# Computed minimum direct gap and effective hole mass for a set of crystals that contain scandium

The table lists the minimum direct gap and effective hole mass of 11 crystals that contain scandium, calculated with mBJ in VASP. All structures had been relaxed with r2SCAN before these calculations. Mean atomic masses are taken from the formulas, not from the calculations.

| crystal | structure | minimum direct gap (eV) | mean atomic mass (u) | hole mass (mₑ) |
|---|---|---|---|---|
| ScInO3 | R32 | 5.04 | 42 | 1.7 |
| ScAl3N4 | Pm | 4.87 | 23 | 3.1 |
| Cs2LiScCl6 | R-3m | 4.63 | 53 | 2.3 |
| La2ScAlO6 | P-6m2 | 4.57 | 45 | 2.8 |
| LaLuScAlO6 | R3 | 4.48 | 48 | 2.0 |
| ScGa5N6 | R3 | 3.39 | 40 | 0.7 |
| Sc2AlIn2N5 | C2/m | 2.47 | 42 | 0.8 |
| Sc2AlGaS6 | Cm | 1.60 | 38 | 1.3 |
| Sc3AlN4 | P2_1/m | 1.25 | 27 | 0.5 |
| ScPdP | half-Heusler | 1.20 | 61 | 0.2 |
| YScAl2N4 | P4mm | 1.11 | 30 | 0.4 |

Of all entries, ScInO3 has the largest minimum direct gap, at 5.04 eV. YScAl2N4 has the smallest, at 1.11 eV. Where the minimum direct gap is larger, the effective hole mass is mostly larger too. ScInO3 and La2ScAlO6 depart from this. ScInO3 has the larger minimum direct gap (5.04 eV against 4.57 eV), yet its effective hole mass is smaller (1.7 mₑ against 2.8 mₑ). Averaged over the 3 crystals that contain oxygen, the minimum direct gap is 4.70 eV. The remaining crystals average 2.56 eV. Whether each of these crystals can be synthesised is not established by such calculations. Some of them exist only on paper.